The table lists 10 films that contain silicon with their ionisation energy, electron affinity and band gap. All values were calculated with PBE in GPAW.

```
crystal,crystal structure,film,ionisation energy (eV),electron affinity (eV),band gap (eV)
SnSiO4(100),P2_1,13.9 Å,8.08,5.562,2.52
SiSn(010),Amm2,"10.7 Å, H-capped",4.15,4.000,0.15
SiGe(110),Imm2,"10.3 Å, H-capped",4.52,3.775,0.75
SrAl2Si2(11-20),P-3m1,4.2 Å,4.07,3.341,0.73
SiC(110),zinc blende,"10.9 Å, H-capped",5.08,3.264,1.81
SrGaSiH(11-20),P3m1,4.2 Å,3.88,3.175,0.70
CeFeSi(100),P4/nmm,4.0 Å,3.23,3.060,0.17
TiSiC2(10-10),P6_3mc,5.5 Å,3.33,2.921,0.41
GeSiC2(110),I-42d,"11.1 Å, H-capped",4.80,2.755,2.05
Lu2Si2O7(110),C2/m,10.7 Å,6.54,2.514,4.03
```

The ionisation energy and the band gap tend to rise together. Where the ionisation energy is higher, the band gap is mostly larger too. SiSn(010) and SrGaSiH(11-20) form an exception. The ionisation energy of SiSn(010) is 4.15 eV, against 3.88 eV for SrGaSiH(11-20). The band gap of SiSn(010) is 0.15 eV, which is smaller than the 0.70 eV of SrGaSiH(11-20). The highest ionisation energy in the table belongs to SnSiO4(100), at 8.08 eV. The lowest belongs to CeFeSi(100), at 3.23 eV.